Crystals of space group R3: density and bulk modulus

This table lists 7 crystals of space group R3 with their density and bulk modulus. All values were calculated with MACE-MPA-0+D3(BJ) in MACE.

```
crystal     density (g/cm³)  bulk modulus (GPa)
LuGa3O6               7.496               182.1
YAl3O6                4.557               193.0
Cr2SiGeTe6            6.010                28.9
YAl2GaO6              5.069               184.1
Na2BiSbO6             5.757                77.2
Al2GaInS6             3.892                96.2
Mg2AsPSe6             4.303                26.7
```

Of all entries, LuGa3O6 has the highest density (7.496 g/cm³) and Al2GaInS6 the lowest (3.892 g/cm³). As far as this table goes, bulk modulus does not follow density in any clear way. Of the entries, 3 contain aluminium. Their mean density is 4.506 g/cm³, while the remaining crystals average 5.891 g/cm³.